Below are 6 sheets that contain bismuth. For each one the table gives the ionisation energy and mean nearest-neighbour distance, as calculated with PBEsol+D3(BJ) in SIESTA 5.4.2.

| crystal | form | ionisation energy (eV) | mean nearest-neighbour distance (Å) |
|---|---|---|---|
| Bi2Te3 | single layer | 5.3 | 3.0762 |
| Bi3SbTe6 | single layer | 5.2 | 3.0419 |
| BiSbTe2Se | single layer | 5.1 | 2.9905 |
| Bi2Se3 | 2 layers | 5.6 | 2.8944 |
| Bi2S3 | single layer | 6.3 | 2.7705 |
| LiBiBr2Cl2 | 3 layers | 6.7 | 2.6558 |

Crystals with a larger mean nearest-neighbour distance tend to have a lower ionisation energy, though there are exceptions. Counterexample: Bi2Te3, mean nearest-neighbour distance 3.0762 Å, ionisation energy 5.3 eV, against BiSbTe2Se, mean nearest-neighbour distance 2.9905 Å, ionisation energy 5.1 eV. The mean nearest-neighbour distance is larger for Bi2Te3, the ionisation energy higher. The table spans mean nearest-neighbour distance values from 2.6558 Å for LiBiBr2Cl2 up to 3.0762 Å for Bi2Te3.